### Band gap, volume per atom and density of crystals of space group I4_1/a that contain oxygen

Below you'll find band gap, volume per atom and density of 10 crystals of space group I4_1/a that contain oxygen, as calculated with PBE in VASP.

| crystal | band gap (eV) | volume per atom (Å³) | density (g/cm³) |
|---|---|---|---|
| HfSiO4 | 4.8 | 9.9 | 7.58 |
| BaMoO4 | 4.0 | 17.5 | 4.71 |
| NaReO4 | 3.6 | 15.0 | 5.05 |
| ScNbO4 | 3.3 | 11.2 | 4.97 |
| CaSeO4 | 3.3 | 13.0 | 3.90 |
| KCoO4 | 0.5 | 17.0 | 2.64 |
| NiAu2O4 | 0.0 | 12.3 | 10.00 |
| HfTaO4 | 0.0 | 11.2 | 10.49 |
| KMoO4 | 0.0 | 17.3 | 3.18 |
| YMn2O4 | 0.0 | 11.4 | 5.47 |

Crystals with a higher density mostly have a smaller volume per atom, though not in every case. Compare NiAu2O4 with ScNbO4: NiAu2O4 has the higher density, 10.00 g/cm³ against 4.97 g/cm³, while its volume per atom of 12.3 Å³ is larger than the 11.2 Å³ of ScNbO4.

Heavier atoms are the whole story here. NiAu2O4 averages 74 u per atom and ScNbO4 only 34 u, so dividing by the volume per atom still leaves NiAu2O4 denser, even with its larger volume. There is also a mismatch between BaMoO4 and KCoO4. With 4.71 g/cm³, BaMoO4 has a higher density than KCoO4 at 2.64 g/cm³, and still the volume per atom of BaMoO4, 17.5 Å³, is larger than the 17.0 Å³ found for KCoO4. Although BaMoO4 has the larger volume per atom, it is still denser than KCoO4, because its atoms are heavier on average: 50 u against 27 u. Density is mean atomic mass over volume per atom, so the heavier atoms more than make up for the extra space. The density of NaReO4 (5.05 g/cm³) is close to that of ScNbO4 (4.97 g/cm³). Their volume per atom, however, is 15.0 Å³ and 11.2 Å³ respectively. Of all entries, HfTaO4 shows the highest density, 10.49 g/cm³, and KCoO4 the lowest, 2.64 g/cm³.

Measured band gaps are usually larger than those from PBE.